We run LDA calculations in Quantum ESPRESSO on 10 crystals that contain magnesium and collect their effective hole mass, effective electron mass and minimum direct gap in the table below. The geometry comes from another method: we relax each crystal structure with PBEsol before computing anything else.

```
crystal      structure  hole mass (mₑ)  electron mass (mₑ)  minimum direct gap (eV)
MgSe2O5           C2/c           1.922                1.67                     3.46
MgBe2N2          P-3m1           0.761                0.59                     5.16
Mg4H7F            Amm2           1.256                0.44                     4.43
MgGeO3             R-3           1.951                0.34                     4.06
MgSnO3             R-3           1.808                0.29                     2.89
MgZnO2           I-42d           0.984                0.27                     1.98
MgS        zinc blende           0.647                0.25                     3.22
MgZn6HgS8         P3m1           0.494                0.17                     0.96
MgTe          wurtzite           0.429                0.16                     2.27
MgCdSe2           P3m1           0.313                0.11                     1.14
```

If we scan the minimum direct gap column, MgBe2N2 comes out on top and MgZn6HgS8 ends up at the bottom. Minimum direct gap and effective electron mass tend to move together here: a larger minimum direct gap usually comes with a larger effective electron mass. One exception shows up with Mg4H7F and MgSe2O5: Mg4H7F has the larger minimum direct gap (4.43 eV against 3.46 eV), and still its effective electron mass is smaller, 0.44 mₑ against 1.67 mₑ.